# Survey of point defects in crystals that contain germanium: change in volume per atom and distance to the site's neighbours

Each of the 18 point defects in crystals that contain germanium in the table has its change in volume per atom and distance to the site's neighbours from a calculation with PBEsol, run in GPAW 26.7.0.

| crystal | crystal structure | defect | change in volume (%) | mean distance to neighbours (Å) |
|---|---|---|---|---|
| HfGe2 | Cmcm | 25% Bi | 14.00 | 2.972 |
| BaHfGe2Cl | Cc | 12.5% Sn | 1.63 | 2.836 |
| SiGeSn | P3m1 | Bi-doped, cell of 24 atoms | 3.07 | 2.809 |
| Pt2SiGe | P2_1/m | 25% Zn | 0.59 | 2.714 |
| GeSe2 | Fdd2 | Sb-doped, cell of 36 atoms | 0.57 | 2.709 |
| W4Si5Ge3 | Amm2 | As-doped, cell of 36 atoms | 0.67 | 2.675 |
| Si4GeSn3 | P-43m | 8.33% Sb | 0.34 | 2.613 |
| Ge | diamond | Sn-doped, cell of 32 atoms | 1.42 | 2.599 |
| Si3Ge2Sn | P3m1 | In-doped, cell of 24 atoms | 1.97 | 2.557 |
| Ti3Co3SiGe2 | P-62m | 25% As | -0.22 | 2.506 |
| Cd3GeS4 | R3m | Ga-doped, cell of 32 atoms | -0.48 | 2.454 |
| Si5Ge2 | R3m | As-doped, cell of 42 atoms | 0.17 | 2.442 |
| SiGe7 | P3m1 | P-doped, cell of 32 atoms | 0.28 | 2.442 |
| SiGe11 | P3m1 | 3.03% Ga | -0.04 | 2.438 |
| Si7Ge5 | P3m1 | 5% Al | 0.16 | 2.434 |
| Si2GeSnC2 | P3m1 | N-doped, cell of 24 atoms | 0.81 | 2.175 |
| Si4Ge | R-3m | B-doped, cell of 30 atoms | -2.84 | 2.098 |
| CdGeN2 | P3m1 | 25% C | 0.46 | 1.889 |

The distance to the site's neighbours ranges from 1.889 Å for CdGeN2 with 25% C to 2.972 Å for HfGe2 with 25% Bi. There is a tendency for the distance to the site's neighbours to be larger in crystals whose change in volume per atom is larger. Compare CdGeN2 with 25% C with Ga-doped Cd3GeS4: a larger change in volume per atom for CdGeN2 with 25% C (0.46 % against -0.48 %) comes with a smaller distance to the site's neighbours (1.889 Å against 2.454 Å).